### Tabulated formation energy and volume per atom for crystals that contain cadmium

Here we turn to 13 crystals that contain cadmium. Their formation energy and volume per atom, as listed in the table, come from calculations with PBEsol+D3(BJ) performed in SIESTA.

| crystal | structure | formation energy (eV/atom) | volume per atom (Å³) |
|---|---|---|---|
| Mg2ZnCdO4 | P3m1 | -2.00 | 12.8 |
| KCdF3 | cubic perovskite | -2.55 | 16.6 |
| RbCdF3 | cubic perovskite | -2.59 | 16.8 |
| CdCu2SnS4 | I-42m | -0.52 | 20.3 |
| CdAu2SnS4 | I-42m | -0.24 | 23.1 |
| CdHg3S4 | R3m | -0.42 | 24.8 |
| Cd3Br4F2 | I4/mmm | -1.28 | 28.8 |
| Mg5CdTe6 | Pm | -0.66 | 33.0 |
| MgCdTe2 | P3m1 | -0.47 | 33.0 |
| MgCd2Te3 | Pm | -0.39 | 33.3 |
| MgCd5Te6 | Pm | -0.31 | 33.4 |
| HgCdTe2 | P3m1 | -0.12 | 33.5 |
| CdPbTe2 | P3m1 | -0.07 | 38.5 |

Broadly speaking, formation energy and volume per atom move together: the crystals whose formation energy is higher mostly show a larger volume per atom. A comparison of CdAu2SnS4 with Mg5CdTe6 runs the other way. With -0.24 eV/atom against -0.66 eV/atom, the formation energy of CdAu2SnS4 is higher, while its volume per atom, 23.1 Å³ against 33.0 Å³, is smaller. Within this set, CdPbTe2 shows the highest formation energy and RbCdF3 the lowest.